The table below lists the maximum gap near the Fermi level, change in volume per atom, maximum atomic spin moment and distance to the site's neighbours of 10 point defects in crystals that contain magnesium, all calculated with PBE in VASP.

| crystal | crystal structure | defect | max. gap near the Fermi level (eV) | change in volume (%) | max. spin moment of an atom (μB) | mean distance to neighbours (Å) |
|---|---|---|---|---|---|---|
| Mg4SiSnO8 | F-43m | 6.25% P | 0.8 | 5.89 | 0.3 | 2.13 |
| MgMnTe2 | P-4m2 | Bi-doped, cell of 32 atoms | 0.5 | 2.38 | 4.2 | 3.08 |
| MgZn2O3 | P3m1 | Au-doped, +0.75% biaxial strain in the (0001) plane, cell of 24 atoms | 0.4 | 2.27 | 0.4 | 2.25 |
| Mg2SeS | P3m1 | As-doped, cell of 32 atoms | 1.9 | 1.41 | 0.3 | 2.61 |
| Mg2Zr3O8 | P6_3mc | La-doped, cell of 26 atoms | 2.9 | 0.88 | 0.4 | 2.38 |
| MgO | I4/mmm | N-doped, −1.2% biaxial strain in the (001) plane, cell of 32 atoms | 3.6 | 0.67 | 0.5 | 2.14 |
| MgSO4 | Cmcm | 16.7% Cu | 4.3 | 0.60 | 0.6 | 2.16 |
| Mg2Zn3O5 | C2/m | N-doped, cell of 30 atoms | 1.4 | 0.17 | 0.3 | 2.12 |
| Mg2ZnO3 | P-6m2 | 25% Cu | 0.2 | -0.03 | 0.6 | 2.07 |
| MgHfN2 | I-42d | Ga-doped, cell of 32 atoms | 2.6 | -1.29 | 0.1 | 2.00 |

The largest distance to the site's neighbours belongs to Bi-doped MgMnTe2 (3.08 Å). The smallest distance to the site's neighbours belongs to Ga-doped MgHfN2 (2.00 Å). On the whole, the distance to the site's neighbours goes up with the change in volume per atom: where the change in volume per atom is larger, the distance to the site's neighbours tends to be larger too. The tendency does not hold everywhere. Compare Mg4SiSnO8 with 6.25% P and La-doped Mg2Zr3O8: the change in volume per atom is 5.89 % for Mg4SiSnO8 with 6.25% P and 0.88 % for La-doped Mg2Zr3O8, while the distance to the site's neighbours is 2.13 Å for Mg4SiSnO8 with 6.25% P and 2.38 Å for La-doped Mg2Zr3O8, so the distance to the site's neighbours of Mg4SiSnO8 with 6.25% P is smaller. The 7 crystals that contain oxygen have a mean distance to the site's neighbours of 2.18 Å, the others one of 2.56 Å.